# Calculated maximum atomic spin moments of crystals of three elements

My calculations with r2SCAN+rVV10 in VASP gave the maximum atomic spin moments of the 9 crystals of three elements shown in the table. The crystal structures used here had already been relaxed with PBEsol. The column with the mean atomic mass only depends on the formula, so it is not a calculated result.

| crystal | structure | max. spin moment of an atom (μB) | mean atomic mass (u) |
|---|---|---|---|
| Ga3FeO6 | R3 | 4.117 | 36 |
| Li2CrSe2 | P-4m2 | 3.769 | 45 |
| MnCoNi2 | Pmmm | 3.492 | 58 |
| CoNiCu | P3m1 | 1.888 | 60 |
| Co6NiPd | Pmn2_1 | 1.934 | 65 |
| Fe2CoPd | P4/mmm | 3.008 | 69 |
| FeWSi2 | Amm2 | 1.669 | 74 |
| CeCoSi | P4/nmm | 0.673 | 76 |
| Co2Ir2Ru | I4/mmm | 1.945 | 121 |

Crystals with a higher mean atomic mass mostly have a smaller maximum atomic spin moment, though this is a tendency and not a strict rule. For Fe2CoPd and CoNiCu, the relation is reversed. The mean atomic mass of Fe2CoPd is higher (69 u against 60 u), but its maximum atomic spin moment is larger (3.008 μB against 1.888 μB).